## Computed values of minimum direct gap and energy above the bulk for sheets that contain antimony

In the following table I have gathered the minimum direct gap and energy above the bulk of 15 sheets that contain antimony, which were obtained from rVV10 calculations carried out in VASP 6.6.1.

| crystal | form | minimum direct gap (eV) | energy above the bulk (J/m²) |
|---|---|---|---|
| GeSnSb4Se8 | 2 layers | 0.262 | 0.41 |
| SbSe2 | 4 layers | 0.756 | 0.51 |
| ScGe2SbS5 | single layer | 0.962 | 0.44 |
| GeSbTe3 | 2 layers | 0.606 | 0.41 |
| SnSb2Te4 | 2 layers | 0.351 | 0.46 |
| ScSbSe3 | single layer | 1.389 | 0.45 |
| GeSnSb4Te8 | single layer | 0.395 | 0.47 |
| GeSb2Te3Se | single layer | 0.729 | 0.52 |
| SnBiSbTe4 | single layer | 0.829 | 0.43 |
| SbS2 | 2 layers | 1.236 | 0.59 |
| SnBiSbSe4 | single layer | 0.889 | 0.42 |
| InGe2SbS5 | single layer | 0.982 | 0.40 |
| InSbSe3 | 2 layers | 0.826 | 0.41 |
| ScBiSb2Te6 | single layer | 1.121 | 0.42 |
| Sb2Se3 | 2 layers | 0.804 | 0.51 |

The two ends of the range of minimum direct gap are ScSbSe3, with the largest minimum direct gap of 1.389 eV, and GeSnSb4Se8, with the smallest minimum direct gap of 0.262 eV. Comparing the energy above the bulk with the minimum direct gap, no clear relation between the two can be seen for these crystals.